Below are the Young's modulus and formation energy of 9 crystals that contain fluorine. Each value comes from a PET-MAD-S 1.6+D3(BJ) calculation carried out in UPET.

\begin{tabular}{lrrr}
\hline
crystal & structure & Young's modulus (GPa) & formation energy (eV/atom) \\
\hline
SrCa2F6 & Immm & 95 & -4.2961 \\
Sr2CaF6 & P-3m1 & 92 & -4.3004 \\
BaSrF4 & P4/mmm & 84 & -4.2703 \\
BaSrF4 & P4/nmm & 82 & -4.2726 \\
NbGaF8 & Cmmm & 80 & -3.0713 \\
RbLaF4 & R-3m & 65 & -4.0331 \\
NaAsF4 & R-3m & 56 & -2.3241 \\
Ba2SnPbF8 & P4mm & 52 & -3.3937 \\
Br2Cl3F3 & Cm & 21 & -0.5371 \\
\hline
\end{tabular}

The Young's modulus and the formation energy largely run against each other: a higher Young's modulus usually comes with a lower formation energy. One exception is SrCa2F6, which has a higher Young's modulus than Sr2CaF6 (95 GPa against 92 GPa) but a higher formation energy (-4.2961 eV/atom against -4.3004 eV/atom).